Crystals that contain scandium: band gap and formation energy

The band gap and formation energy given here for 11 crystals that contain scandium are results of PBE calculations carried out with VASP 6.6.1. The mean atomic mass is not a calculated result but follows from the formula.

```
crystal             structure  band gap (eV)  formation energy (eV/atom)  mean atomic mass (u)
Y2Sc6CN                 Fm-3m            0.0                       -0.32                  47.4
ScInO3       cubic perovskite            0.0                       -1.78                  41.6
ScTa2NbRe2                 Cm            0.0                       -0.17                 145.4
Sc3Cu2AuSi3              Amm2            0.0                       -0.70                  60.4
ScAuTe2                P4/mmm            0.0                       -0.44                 124.3
YSc2InN4                 Cmmm            0.8                       -1.25                  43.7
Sc2Al2InN5                 Cm            1.7                       -1.07                  32.9
BaSc2TiO6                 R32            2.0                       -3.04                  37.1
ScAl4GaN6                P3m1            2.9                       -1.24                  25.6
ScGaBi2O6                  R3            3.0                       -1.93                  62.9
YScAl2O6                   R3            4.6                       -3.21                  28.4
```

The highest formation energy in the table is found for ScTa2NbRe2 (-0.17 eV/atom), the lowest for YScAl2O6 (-3.21 eV/atom). Where the band gap is larger, the formation energy is usually lower. This does not hold for Sc2Al2InN5 and ScInO3. The band gap of Sc2Al2InN5 is larger, 1.7 eV against 0.0 eV, while its formation energy is higher, -1.07 eV/atom against -1.78 eV/atom. The mean formation energy is -2.49 eV/atom for the 4 crystals that contain oxygen and -0.74 eV/atom for all others in the table.

Calculations with PBE usually underestimate band gaps compared with measurement.